## Crystals of four elements: calculated volume per atom, shear modulus and minimum direct gap

The table below lists the volume per atom, shear modulus and minimum direct gap of 10 crystals of four elements, calculated with HSE06 in VASP. Mean atomic masses were derived from the formulas, not obtained from the calculations.

| crystal | mean atomic mass (u) | volume per atom (Å³) | shear modulus (GPa) | minimum direct gap (eV) |
|---|---|---|---|---|
| Mg2AlAgSe4 (I-42m) | 62 | 25.5 | 18 | 2.925 |
| MgZrTlIr (F-43m) | 128 | 18.1 | 40 | 1.618 |
| Hf2SiGeO8 (I-4m2) | 49 | 11.1 | 107 | 6.968 |
| Y2CuAgO4 (P-6m2) | 52 | 15.9 | 36 | 3.894 |
| Al2CuAuSe4 (I-4) | 79 | 23.0 | 25 | 1.773 |
| Ba2HfTiO6 (P4mm) | 60 | 13.6 | 104 | 4.114 |
| Al2CuAgO4 (P-6m2) | 36 | 10.5 | 69 | 3.460 |
| Sc2CuAgO4 (P-6m2) | 41 | 13.4 | 45 | 3.638 |
| GaBiTeO6 (P312) | 56 | 12.8 | 70 | 3.812 |
| Ba2ZrTiO6 (P4mm) | 51 | 13.8 | 97 | 4.025 |

Shear modulus ranges from 18 GPa for Mg2AlAgSe4 up to 107 GPa for Hf2SiGeO8. By and large, shear modulus increases along with minimum direct gap across these crystals. Compare Y2CuAgO4 with Al2CuAgO4. The minimum direct gap of Y2CuAgO4 is larger (3.894 eV against 3.460 eV), yet its shear modulus (36 GPa) is lower than that of Al2CuAgO4 (69 GPa). Mean shear modulus: 75 GPa for the 7 crystals that contain oxygen, 28 GPa for all others.